**Films with (100) faces: electron affinity and band gap**

The table below holds 13 films with (100) faces. Its columns give the electron affinity and band gap. The values come from calculations with vdW-DF-cx in SIESTA. The geometries come from an earlier relaxation with PBE.

```
crystal          crystal structure             film  electron affinity (eV)  band gap (eV)
BaClF(100)                  P4/nmm            8.9 Å                     0.4            5.8
HfO2(100)                 P4_2/nmc           14.4 Å                     2.0            3.9
KMgSb(100)                  P4/nmm           19.4 Å                     2.3            1.1
SiGe(100)                     Pmma  4.0 Å, H-capped                     2.8            2.2
Mg4ZnS5(100)                  C2/m            5.3 Å                     3.4            1.6
In3AsP2(100)                 I-4m2            4.3 Å                     3.5            1.7
In3SbAsP(100)                 Imm2            4.4 Å                     3.7            1.0
AlGa2SbAs2(100)              I-4m2            4.2 Å                     3.7            1.1
Pb5Te4Se(100)                 C2/m           13.2 Å                     3.9            0.9
Al4InSb5(100)                 Imm2            6.7 Å                     4.6            0.2
ZrTiO4(100)                P-42_1m            7.2 Å                     4.8            2.5
In4SeS5(100)                    C2           19.5 Å                     5.5            0.4
GeSnO4(100)                   Cmmm            6.5 Å                     7.1            1.0
```

Crystals with a larger electron affinity mostly have a smaller band gap. This is a tendency, not a strict rule. ZrTiO4(100) and KMgSb(100) do not fit the tendency. ZrTiO4(100) has a larger electron affinity (4.8 eV, against 2.3 eV for KMgSb(100)). Its band gap is larger all the same (2.5 eV, against 1.1 eV). We see the same break with GeSnO4(100) and Al4InSb5(100). For GeSnO4(100), the electron affinity is 7.1 eV. For Al4InSb5(100), it is 4.6 eV. So GeSnO4(100) has the larger electron affinity of the two. Still, its band gap is larger: 1.0 eV for GeSnO4(100) and 0.2 eV for Al4InSb5(100). BaClF(100) has the largest band gap here, 5.8 eV. Al4InSb5(100) has the smallest, 0.2 eV.